# Films that contain oxygen: calculated electron affinity and band gap

For 10 films that contain oxygen, the electron affinity and band gap given in the table were obtained from HSE06@PBE calculations performed with GPAW. Prior to these calculations, all structures were relaxed with LDA.

```
crystal	crystal structure	film	electron affinity (eV)	band gap (eV)
SiO2(001)	P4_32_12	12.0 Å	3.53	5.754
SnSiO4(100)	P-42_1m	6.7 Å	5.25	3.752
Ba2SnO4(001)	I4/mmm	19.8 Å	0.90	4.107
Li2HfO3(100)	C2/m	14.0 Å	1.13	6.033
GeO2(0001)	P3_121	9.4 Å	4.59	4.896
KLiNb2O6(0001)	–	9 Å, K at the surface	0.43	4.080
Na4Br2O(001)	I4/mmm	14.5 Å	1.66	3.770
Al2O3(0001)	R-3c	10.8 Å	1.28	6.386
ZrSO(001)	P2_13	5.6 Å	2.53	3.485
BaCO3(001)	Pnma	17.7 Å	0.55	4.943
```

The band gap ranges from 3.485 eV for ZrSO(001) to 6.386 eV for Al2O3(0001). No systematic connection between the electron affinity and the band gap is apparent in these data.